### Computed maximum gap near the Fermi level and maximum atomic spin moment of selected point defects in crystals that contain oxygen

For each of 10 point defects in crystals that contain oxygen, the table records the maximum gap near the Fermi level and maximum atomic spin moment as calculated with r2SCAN in the unnamed code. The crystal structures had previously been relaxed with PBEsol.

| crystal | crystal structure | defect | max. gap near the Fermi level (eV) | max. spin moment of an atom (μB) |
|---|---|---|---|---|
| Hf2TiVO8 | Pm | F-doped, cell of 24 atoms | 2.44 | 1.195 |
| ZnSiO3 | Cm | Si vacancy (5-fold site), cell of 29 atoms | 2.44 | 0.533 |
| Ba2ZrTiO6 | P4mm | N-doped, cell of 40 atoms | 2.02 | 0.580 |
| ZnIn2O4 | spinel | Zn-on-In antisite, cell of 28 atoms | 1.54 | 0.122 |
| InGaZnO4 | R3m | Cd-doped, cell of 28 atoms | 1.43 | 0.254 |
| Ti3Ag2P6TeO24 | R3 | P vacancy (site 2 of 2), cell of 35 atoms | 1.43 | 0.360 |
| AlInCu2O4 | C2/m | In vacancy, −0.5% biaxial strain in the (001) plane, cell of 31 atoms | 1.38 | 0.285 |
| HfTiV2O8 | Cm | V vacancy (5-fold site), cell of 35 atoms | 1.34 | 0.579 |
| ZnO | wurtzite | 6.25% N | 1.01 | 0.324 |
| Cu2O | Pn-3m | Mn-doped, cell of 24 atoms | 0.48 | 3.372 |

The maximum gap near the Fermi level and the maximum atomic spin moment show no clear relation in this table.